Crystals of four elements: calculated mean nearest-neighbour distance and density

For 18 crystals of four elements, the mean nearest-neighbour distance and density were calculated with PBE. The program used was SIESTA 5.4.2. The table below shows the results.

```
crystal      structure  mean nearest-neighbour distance (Å)  density (g/cm³)
LaIr3SiGe     P6_3/mmc                                2.635             12.8
LuYAu2Bi4         P4mm                                3.141             11.7
TaVCN           P4/mmm                                2.146             10.6
Ni4CuAgBi2          Pm                                2.509             10.4
Hf2NbGeO8         C2/m                                2.137              8.3
TiMo2CN2         P-6m2                                2.171              7.6
NbVWSi6           I4mm                                2.594              6.6
Sr2ZrHfO6         C2/m                                2.186              6.3
Sr2MgReO6        Fm-3m                                2.117              6.3
Ba2TiSnO6         Pmm2                                2.155              6.3
ZnIn2SnO6        P-6m2                                2.074              6.3
ZrHf2TiSe8        C222                                2.617              6.0
Sr2TiNbO6         I4/m                                2.136              5.4
AlGa2In3Sb6       P3m1                                2.767              5.1
Ca2NbFeO6       P4/mmm                                2.088              4.4
Al3GaSb3P           Cm                                2.556              4.1
Sc4SeS2O3           C2                                2.254              3.7
K2Sr8Si3S5        Fmm2                                2.883              3.1
```

The highest density in the table belongs to LaIr3SiGe (12.8 g/cm³), and the lowest to K2Sr8Si3S5 (3.1 g/cm³). In this table, the mean nearest-neighbour distance and the density show no clear relation. For TaVCN and Sr2TiNbO6, the mean nearest-neighbour distance is 2.146 Å and 2.136 Å, respectively, which is nearly the same. The density is 10.6 g/cm³ and 5.4 g/cm³, which is clearly different.